The maximum atomic spin moment and volume per atom of crystals that contain niobium

Calculations with PBE in VASP gave the maximum atomic spin moment and volume per atom of 10 crystals that contain niobium. The table below shows the results.

```
crystal               max. spin moment of an atom (μB)  volume per atom (Å³)
NbFe2As12 (C2/c)                                   0.0                 18.53
Nb2V2Fe2Sn5 (Ibam)                                 2.4                 18.07
Nb4CrGe (P4/mcc)                                   0.0                 17.17
HfNb2Ga6Fe3 (Immm)                                 1.7                 15.10
Ta11Nb2Cr6Fe7 (R-3m)                               1.6                 14.76
Nb3Co3B (Fd-3m)                                    1.0                 13.44
NbRuPb2O6 (P4/mbm)                                 0.8                 13.19
TaNb2VO8 (Cmmm)                                    2.0                 11.64
Nb7Ni6B8 (P6/m)                                    0.0                 10.97
ZrNb2CrN4 (Cm)                                     1.8                 10.79
```

The volume per atom of Nb7Ni6B8 and ZrNb2CrN4 is nearly the same (10.97 Å³ and 10.79 Å³). Their maximum atomic spin moment values, 0.0 μB and 1.8 μB, are clearly apart. In this table, the volume per atom and the maximum atomic spin moment show no clear relation.